Values of density and maximum zone-centre phonon frequency without LO shift in crystals that contain copper

For 10 crystals that contain copper, the density and maximum zone-centre phonon frequency without LO shift were calculated with PBEsol in VASP and are given below.

| crystal | structure | density (g/cm³) | max. phonon at Γ, no LO shift (cm⁻¹) |
|---|---|---|---|
| Cu4Pt | R-3m | 12.083 | 265.25 |
| CuIr | NiAs type | 16.317 | 254.65 |
| CuSn2 | fluorite | 7.649 | 133.01 |
| TiNi2Cu | Heusler | 8.083 | 265.52 |
| Y3CuTeSeS3 | P-6 | 3.391 | 364.35 |
| Cu2Se | R-3m | 5.718 | 324.00 |
| Mg4GaCuO6 | P2/m | 4.710 | 629.72 |
| MnCu2Sb | Heusler | 8.497 | 162.39 |
| Cu2Pt3 | P-3m1 | 16.153 | 256.13 |
| NaCuSnN2 | P-4m2 | 5.010 | 422.25 |

CuIr has the highest density in the table (16.317 g/cm³), and Y3CuTeSeS3 has the lowest density (3.391 g/cm³). Where the maximum zone-centre phonon frequency without LO shift is higher, the density is usually lower. Cu4Pt and CuSn2 do not follow this: Cu4Pt has the higher maximum zone-centre phonon frequency without LO shift (265.25 cm⁻¹ against 133.01 cm⁻¹), but its density is higher (12.083 g/cm³ against 7.649 g/cm³).